# Computed values for crystals of two elements: mean nearest-neighbour distance and product of resistivity and mean free path

This table collects the calculated mean nearest-neighbour distance and product of resistivity and mean free path of 12 crystals of two elements. All values come from PBEsol calculations carried out in GPAW.

```
crystal  structure  mean nearest-neighbour distance (Å)  resistivity × mean free path (×10⁻¹⁶ Ω m²)
IrRu2    CdI2 type                                2.644                                        4.23
ZrN      rock salt                                2.272                                        6.55
TlCd        P4/mmm                                3.256                                        7.80
ZrS         P4/nmm                                2.588                                        8.53
AlAg      I4_1/amd                                2.815                                        8.56
LiAg          R-3m                                2.789                                        8.88
TiB           Cmcm                                2.074                                        9.74
LaC2        I4/mmm                                1.736                                       12.16
Al3Cu2       P-3m1                                2.461                                       12.70
TiCu          P3m1                                2.632                                       14.32
LaGe2       I4/mmm                                2.565                                       14.88
ScI2      fluorite                                3.129                                       16.20
```

No clear pattern links the mean nearest-neighbour distance to the product of resistivity and mean free path in these data. With mean nearest-neighbour distances of 2.644 Å and 2.632 Å, IrRu2 and TiCu are hardly distinguishable by mean nearest-neighbour distance, yet the product of resistivity and mean free path is 4.23 ×10⁻¹⁶ Ω m² for the one and 14.32 ×10⁻¹⁶ Ω m² for the other.